# Crystals that contain silicon: volume per atom and density

This page gathers volume per atom and density for 8 crystals that contain silicon. None of these numbers are measured. They come from r2SCAN+rVV10 calculations run in the unnamed code. Unlike the other columns, the mean atomic mass is taken from the formula and not from the calculations.

| crystal | structure | volume per atom (Å³) | mean atomic mass (u) | density (g/cm³) |
|---|---|---|---|---|
| SiO2 | CdI2 type | 9.3 | 20.0 | 3.56 |
| SiO2 | P6_222 | 13.6 | 20.0 | 2.45 |
| Co3Si4Ge | R3 | 12.0 | 45.2 | 6.28 |
| NbSi2 | P6_422 | 14.5 | 49.7 | 5.69 |
| PdSi2 | fluorite | 15.9 | 54.2 | 5.66 |
| BaSrSi4 | P-3m1 | 24.2 | 56.2 | 3.86 |
| Si5Ge7Sn2 | Imm2 | 23.0 | 63.3 | 4.57 |
| Si5Pb3 | Pmm2 | 26.5 | 95.3 | 5.96 |

If you compare pairs of crystals, the one with the larger volume per atom mostly also has the higher mean atomic mass. The tendency does not hold for SiO2 (P6_222) and Co3Si4Ge. The volume per atom of SiO2 (P6_222) is 13.6 Å³ and that of Co3Si4Ge is 12.0 Å³, but the mean atomic mass of SiO2 (P6_222) (20.0 u) is lower than that of Co3Si4Ge (45.2 u). The largest volume per atom in the table belongs to Si5Pb3 (26.5 Å³). The smallest volume per atom belongs to SiO2 (CdI2 type) (9.3 Å³).